### A comparison of formation energy and mean nearest-neighbour distance for crystals of two elements

The 15 crystals of two elements in the table below are compared by their formation energy and mean nearest-neighbour distance, which were computed with the unnamed code at the r2SCAN level.

| crystal | structure | formation energy (eV/atom) | mean nearest-neighbour distance (Å) |
|---|---|---|---|
| Si3Sn | Fmm2 | 0.208 | 2.42 |
| Si5Sn3 | R3m | 0.142 | 2.46 |
| Ge15Sn | P3m1 | 0.038 | 2.47 |
| SiGe3 | P-6m2 | 0.027 | 2.41 |
| SiGe | P2_1 | 0.012 | 2.41 |
| In3Rh | Cu3Au type | −0.003 | 3.03 |
| In4Ni | I4/mmm | −0.003 | 2.89 |
| Hf3Sn | Fm-3m | −0.026 | 3.03 |
| Mo5Ge3 | I4/mcm | −0.107 | 2.56 |
| ThPb | I4_1/amd | −0.368 | 3.31 |
| ThNi | Pnma | −0.392 | 2.82 |
| ThIr5 | P6/mmm | −0.459 | 2.72 |
| Sc3S2 | R-3m | −1.724 | 2.59 |
| V2O5 | C2/c | −2.429 | 1.69 |
| TaO2 | Pa-3 | −2.567 | 2.06 |

Comparing the formation energy with the mean nearest-neighbour distance, no clear relation between the two can be seen for these crystals. Of all the crystals in the table, ThPb has the largest mean nearest-neighbour distance at 3.31 Å, while V2O5 has the smallest mean nearest-neighbour distance at 1.69 Å.